This table collects 11 crystals that contain fluorine. Their band gaps were calculated with Quantum ESPRESSO at the LDA level. The geometries going into these calculations come from a prior relaxation with r2SCAN. The mean atomic mass is not a calculated result. It follows directly from the formula. As is usual for LDA, the calculated band gaps are likely somewhat smaller than measured ones.

| crystal | structure | mean atomic mass (u) | band gap (eV) |
|---|---|---|---|
| BaAgF3 | cubic perovskite | 60.4 | 0.00 |
| BaCuF3 | cubic perovskite | 51.6 | 0.00 |
| RbFeF3 | cubic perovskite | 39.7 | 0.00 |
| NbO2F | P4/mmm | 36.0 | 0.94 |
| K2PtF6 | P-3m1 | 43.0 | 2.42 |
| ScOF | P2_1/c | 26.7 | 4.41 |
| KBiF4 | R-3m | 54.0 | 4.61 |
| Sr4Cl5F3 | P-43m | 48.7 | 4.76 |
| CsF | rock salt | 76.0 | 5.09 |
| KF | rock salt | 29.0 | 5.87 |
| CsRb2KZr2F12 | P3m1 | 41.9 | 6.78 |

Of the crystals in the table, 4 contain potassium. Their mean band gap is 4.92 eV, while the rest average 2.17 eV. We see no clear connection between mean atomic mass and band gap across these crystals.